**Crystals that contain lithium: band gap, formation energy and maximum atomic spin moment**

Calculations with PBEsol in Quantum ESPRESSO gave the band gap, formation energy and maximum atomic spin moment of 8 crystals that contain lithium. The table shows the results. The mean atomic mass comes from the chemical formula, not from the calculations. PBEsol usually gives band gaps that are smaller than measured.

```
crystal                    band gap (eV)  formation energy (eV/atom)  mean atomic mass (u)  max. spin moment of an atom (μB)
Li2FeP2S6 (P312)                   0.000                       -0.62                 29.46                               3.3
Li3IrN (Pm-3m)                     0.000                        0.48                 45.41                               0.9
Li2FeSe3 (C2/m)                    0.000                       -0.68                 51.11                               1.7
Li3NbCo2O6 (C2/m)                  0.000                       -1.81                 27.30                               2.5
Li2IrO3 (C2/m)                     0.151                       -1.10                 42.35                               0.3
Li2V3MnO8 (R3m)                    0.183                       -2.27                 24.97                               3.6
LiMnF3 (cubic perovskite)          0.889                       -2.33                 23.77                               4.0
LiMnPO4 (P-42c)                    2.024                       -2.14                 22.41                               3.9
```

The mean band gap is 1.032 eV for the 3 crystals that contain manganese. It is 0.030 eV for the remaining ones. The mean atomic mass and the band gap tend to move in opposite directions. A higher mean atomic mass usually goes with a smaller band gap. Li2IrO3 and Li3NbCo2O6 break the pattern. The mean atomic mass is 42.35 u for Li2IrO3 and 27.30 u for Li3NbCo2O6. The band gap is 0.151 eV for Li2IrO3 and 0.000 eV for Li3NbCo2O6, so that of Li2IrO3 is larger.